## Summary of transverse speed of sound, shear modulus and volume per atom across crystals that contain tellurium

The table lists transverse speed of sound, shear modulus and volume per atom for 10 crystals that contain tellurium, calculated with PBE in the unnamed code.

```
crystal        structure  transverse speed of sound (km/s)  shear modulus (GPa)  volume per atom (Å³)
Sn2PbTe2Se          P3m1                             1.283                 11.1                32.076
ZnSn3Te4           Pm-3m                             1.986                 24.8                30.784
Zn3Hg3TeSe3S2       P31m                             1.692                 18.2                26.626
Mg3Zn3TeSe3S2       P31m                             2.269                 19.9                24.985
Zn6TeSe5            P3m1                             2.226                 25.6                24.541
CdHg2Te2Se          P3m1                             1.388                 13.1                34.426
Sb2Te2S           P2_1/m                             1.194                  7.6                33.033
Sn4Te2SeS5            Cm                             1.859                 16.8                27.559
Cd6Te2SeS3          P31m                             1.698                 14.8                29.844
CdPb2Te2Se         P-3m1                             1.509                 17.4                31.273
```

The volume per atom tends to fall as the transverse speed of sound rises, with some exceptions. Not every pair follows this. For ZnSn3Te4 the transverse speed of sound is 1.986 km/s, for Zn3Hg3TeSe3S2 it is 1.692 km/s, yet the volume per atom of ZnSn3Te4, at 30.784 Å³, is larger than the 26.626 Å³ of Zn3Hg3TeSe3S2.